The table below lists the mean nearest-neighbour distance, band gap and formation energy of 16 crystals of two elements. All values were calculated with r2SCAN+D3(BJ) in the unnamed code.

| crystal | mean nearest-neighbour distance (Å) | band gap (eV) | formation energy (eV/atom) |
|---|---|---|---|
| SrO2 (Cmcm) | 1.829 | 3.0 | −2.0816 |
| ZrS2 (P2_1/c) | 2.543 | 1.0 | −1.8549 |
| ThS3 (P2_1/m) | 2.468 | 2.2 | −1.8481 |
| LaTe2 (P4/nmm) | 3.283 | 0.0 | −1.6455 |
| ThSe3 (P2_1/m) | 2.670 | 1.5 | −1.5847 |
| MgSe (rock salt) | 2.717 | 2.5 | −1.4923 |
| ZrSe2 (I4_1/amd) | 2.659 | 0.2 | −1.4294 |
| ThTe3 (P2_1/m) | 2.973 | 0.7 | −1.1528 |
| HfAl2 (P6_3/mmc) | 2.728 | 0.0 | −0.5262 |
| RuS2 (rutile) | 2.309 | 0.0 | −0.4662 |
| TaSe5 (Cmcm) | 2.521 | 0.0 | −0.4315 |
| TaTe2 (Pnma) | 2.786 | 0.0 | −0.4014 |
| ZnP2 (Pna2_1) | 2.223 | 1.6 | −0.3140 |
| Ta5Te2 (I4/mmm) | 2.870 | 0.0 | −0.2166 |
| InN (R3m) | 2.157 | 0.0 | −0.1334 |
| NbH5 (I4/m) | 1.526 | 0.0 | 0.5656 |

In this table, the mean nearest-neighbour distance and the band gap show no clear relation to each other. The mean nearest-neighbour distance of ThSe3 (2.670 Å) is close to that of ZrSe2 (2.659 Å), but the band gap is clearly different, at 1.5 eV against 0.2 eV. The largest mean nearest-neighbour distance in the table belongs to LaTe2 (3.283 Å), and the smallest belongs to NbH5 (1.526 Å).